Using PBE as implemented in VASP 6.6.1, we computed the minimum direct gaps of 9 crystals that contain sulfur. The table below summarizes these values. All structures had previously been relaxed with r2SCAN, a different method from the one used for the properties. The mean atomic mass listed here is fixed by the formula and is therefore not an outcome of the calculations.

```
crystal     structure  mean atomic mass (u)  minimum direct gap (eV)
Pb4TeSeS2        C2/m                137.44                     0.54
Hg6TeSe3S2         P2                136.01                     0.68
Zn6TeSe3S2         P2                 68.41                     0.46
ZnAg2SnS4         I-4                 66.01                     0.57
CdZnS2            R3m                 60.48                     1.34
HgSO4          Pmn2_1                 49.44                     1.91
ZrSO           P4/nmm                 46.43                     0.82
NaMgAlS3         C2/c                 28.41                     2.21
Li5PS4Cl2        Amm2                 22.07                     2.89
```

The largest minimum direct gap in the table belongs to Li5PS4Cl2 (2.89 eV), and the smallest belongs to Zn6TeSe3S2 (0.46 eV). As a rule, though not without exceptions, a larger minimum direct gap goes along with a lower mean atomic mass in this set.

An exception is Pb4TeSeS2: its minimum direct gap is larger than that of Zn6TeSe3S2 (0.54 eV against 0.46 eV), yet its mean atomic mass is higher (137.44 u against 68.41 u). The mean minimum direct gap is 0.56 eV among the 3 crystals that contain selenium and 1.62 eV among the rest.